Electron affinity and minimum direct gap of films that contain silicon

The table below holds electron affinity and minimum direct gap for 17 films that contain silicon. All values were calculated with HSE06@PBE using GPAW. Geometry from a prior relaxation with r2SCAN.

| crystal | crystal structure | film | electron affinity (eV) | minimum direct gap (eV) |
|---|---|---|---|---|
| Cs2SiF6(110) | Fm-3m | 12.5 Å | 1.1 | 8.5 |
| Rb2SiF6(110) | Fm-3m | 12.2 Å | 1.1 | 8.7 |
| SiC(10-10) | wurtzite | 5.4 Å, H-capped | 1.2 | 4.6 |
| Y2Si2O7(010) | P2_1/c | 16.2 Å | 1.8 | 5.9 |
| Li2SiO3(110) | Cmc2_1 | 13.7 Å | 1.9 | 6.5 |
| MgSiN2(010) | Pna2_1 | 9.7 Å | 2.1 | 4.5 |
| SiGe(11-20) | wurtzite | 3.9 Å, H-capped | 2.2 | 4.1 |
| HfSiC2(11-20) | P3m1 | 6.7 Å | 2.2 | 1.9 |
| ZrSiO4(110) | I4_1/amd | 9.4 Å | 2.7 | 6.4 |
| ZnSiN2(100) | Pna2_1 | 10.5 Å | 3.0 | 3.5 |
| SiGe2(101) | I4_1/amd | 11.6 Å, H-capped | 3.1 | 1.7 |
| SrGaSiH(11-20) | P3m1 | 8.4 Å | 3.1 | 1.2 |
| Si3Ge(11-20) | R3m | 7.8 Å, H-capped | 3.2 | 1.8 |
| Si3Ge2(001) | C2/m | 16.1 Å, H-capped | 3.5 | 1.6 |
| SiSn(0001) | P-6m2 | 7.0 Å, H-capped | 3.7 | 1.1 |
| ZnSiAsP(010) | Cc | 11.6 Å | 4.3 | 1.7 |
| SiGeO4(100) | Cmmm | 15.2 Å | 4.5 | 4.8 |

Where the electron affinity is larger, the minimum direct gap is mostly smaller. SiGeO4(100) vs SiGe2(101): the electron affinity of SiGeO4(100) is larger (4.5 eV vs 3.1 eV), its minimum direct gap larger (4.8 eV vs 1.7 eV). Contrary to the trend. The 4 crystals that contain oxygen average 5.9 eV in minimum direct gap. The others average 3.5 eV.